# Computed ionisation energy, energy above the bulk and minimum direct gap for sheets that contain gallium

The following table summarizes the ionisation energy, energy above the bulk and minimum direct gap calculated for 15 sheets that contain gallium, where every calculation used PBE+D3(BJ) in GPAW.

| crystal | form | ionisation energy (eV) | energy above the bulk (J/m²) | minimum direct gap (eV) |
|---|---|---|---|---|
| Ta2GaBiSe8 | single layer | 5.604 | 0.4 | 0.495 |
| Ga2In4TeSe5 | single layer | 5.492 | 0.3 | 1.143 |
| Ga2In2TeS3 | single layer | 5.430 | 0.3 | 1.156 |
| GaAgBr4 | 2 layers | 5.998 | 0.2 | 1.230 |
| Ga5InTe6 | single layer | 4.969 | 0.3 | 1.377 |
| Ga4TeSe2S | 2 layers | 5.236 | 0.3 | 1.405 |
| GaSBr | 2 layers | 6.364 | 0.2 | 1.487 |
| Ga2Te2ICl | 2 layers | 5.689 | 0.2 | 1.669 |
| Ga3TeSe2 | single layer | 5.629 | 0.3 | 1.827 |
| Ga5InSe6 | single layer | 5.846 | 0.3 | 2.020 |
| Ga3InSe2S2 | single layer | 5.972 | 0.3 | 2.055 |
| GaSe | single layer | 5.857 | 0.3 | 2.159 |
| Li3AlGa2S6 | 3 layers | 6.734 | 0.4 | 2.240 |
| GaTeCl | 2 layers | 6.527 | 0.3 | 2.282 |
| Ga3SeS2 | single layer | 6.082 | 0.3 | 2.327 |

The minimum direct gap ranges from 0.495 eV for Ta2GaBiSe8 to 2.327 eV for Ga3SeS2. The ionisation energy and the minimum direct gap tend to increase together, so that crystals whose ionisation energy is higher mostly show a larger minimum direct gap.

This trend does not hold for every pair, however. Of GaAgBr4 and Ga3TeSe2, GaAgBr4 has the higher ionisation energy (5.998 eV against 5.629 eV), yet its minimum direct gap (1.230 eV) is smaller than that of Ga3TeSe2 (1.827 eV). The ionisation energy of GaAgBr4 (5.998 eV) is close to that of Ga3InSe2S2 (5.972 eV), yet the two differ markedly in minimum direct gap, with 1.230 eV against 2.055 eV.